Table of density and degree of spin polarisation near the Fermi level for crystals that contain iron

Listed below are 8 crystals that contain iron together with their density and degree of spin polarisation near the Fermi level. All values were calculated with BEEF-vdW using VASP.

```json
[
  {"crystal": "Fe2NiPt5 (I4/mmm)", "density (g/cm³)": 16.25, "degree of spin polarisation (%)": 51.7},
  {"crystal": "MnFe2Pt5 (I4/mmm)", "density (g/cm³)": 15.81, "degree of spin polarisation (%)": 33.3},
  {"crystal": "InFeCo2 (Heusler)", "density (g/cm³)": 8.86, "degree of spin polarisation (%)": 5.5},
  {"crystal": "GaFe2Co (F-43m)", "density (g/cm³)": 8.37, "degree of spin polarisation (%)": 44.7},
  {"crystal": "Fe2CoSi (F-43m)", "density (g/cm³)": 7.47, "degree of spin polarisation (%)": 44.5},
  {"crystal": "FeNiP (P-62m)", "density (g/cm³)": 7.31, "degree of spin polarisation (%)": 63.2},
  {"crystal": "Ti2FeCoSb2 (R3m)", "density (g/cm³)": 7.21, "degree of spin polarisation (%)": 61.2},
  {"crystal": "Ga2Fe2S5 (P-3m1)", "density (g/cm³)": 3.79, "degree of spin polarisation (%)": 64.1}
]
```

In general, the degree of spin polarisation near the Fermi level is lower where the density is higher. This does not hold for every pair. Fe2NiPt5 has a higher density than InFeCo2 (16.25 g/cm³ against 8.86 g/cm³), but a higher degree of spin polarisation near the Fermi level (51.7 % against 5.5 %). The degree of spin polarisation near the Fermi level of Ga2Fe2S5, 64.1 %, is the highest value in the table. At the other end, 5.5 % is obtained for InFeCo2.